The table below listed the lattice parameter c, bulk modulus and shear modulus of 7 crystals of space group Cmm2 that contain nitrogen, all calculated with PET-OMat-S in UPET.

| crystal | c (Å) | bulk modulus (GPa) | shear modulus (GPa) |
|---|---|---|---|
| Ti2Ta2CN | 6.2303 | 220 | 120.1 |
| AlGa3P2N2 | 4.9889 | 107 | 64.9 |
| Mg3CdI2N2 | 6.3284 | 49 | 19.0 |
| CaMg2CdI2N2 | 6.7370 | 39 | 12.6 |
| Ca2MgZnI2N2 | 6.7151 | 37 | 12.2 |
| Ca2MgCdI2N2 | 6.8040 | 39 | 11.1 |
| Ca3CdI2N2 | 7.2299 | 31 | 7.0 |

At one end of the range stood Ca3CdI2N2, with a lattice parameter c of 7.2299 Å, the largest lattice parameter c in the table. At the other end stood AlGa3P2N2, with 4.9889 Å. Crystals with a higher shear modulus mostly had a smaller lattice parameter c, though the tendency was not strict. One exception was Ti2Ta2CN. Its shear modulus of 120.1 GPa was higher than the 64.9 GPa of AlGa3P2N2, but its lattice parameter c of 6.2303 Å was larger than the 4.9889 Å of AlGa3P2N2. Averaged over the 4 crystals that contain calcium, the lattice parameter c was 6.8715 Å. The remaining crystals averaged 5.8492 Å. It should be kept in mind that calculations like these do not show whether all of these crystals can be made. Some exist only on paper.